**A table of mean nearest-neighbour distance and minimum optical phonon frequency for crystals of space group P3m1**

Using PBEsol in VASP, we obtained the mean nearest-neighbour distance and minimum optical phonon frequency of 14 crystals of space group P3m1. The table shows them. The mean atomic mass comes from the chemical formula, not from the calculations.

| crystal | mean nearest-neighbour distance (Å) | min. optical phonon at Γ (cm⁻¹) | mean atomic mass (u) |
|---|---|---|---|
| MgMnTe2 | 2.729 | 35 | 84 |
| HgCdSe2 | 2.647 | 25 | 118 |
| CaGaGeH | 2.078 | 149 | 46 |
| InCuAg2 | 2.739 | 55 | 99 |
| Ga6Sb3AsP2 | 2.473 | 30 | 77 |
| AlBBiAs | 2.278 | 51 | 80 |
| Si7PbC8 | 1.899 | 61 | 31 |
| ZnSiAsP | 2.284 | 65 | 50 |
| TiSi5C6 | 1.899 | 88 | 22 |
| Cd6TeSe3S2 | 2.596 | 16 | 92 |
| ScGa2N3 | 1.969 | 98 | 38 |
| Al2GaSb2As | 2.563 | 44 | 74 |
| GaSbN2 | 2.019 | 71 | 55 |
| Ca2SbI | 3.079 | 50 | 82 |

Mean atomic mass and minimum optical phonon frequency mostly run in opposite directions. A higher mean atomic mass usually comes with a lower minimum optical phonon frequency. Compare InCuAg2 with Ga6Sb3AsP2. The mean atomic mass of InCuAg2 is higher, at 99 u against 77 u. But its minimum optical phonon frequency is higher, at 55 cm⁻¹ against 30 cm⁻¹. These calculations do not show whether all of these crystals can be made. Some exist only on paper.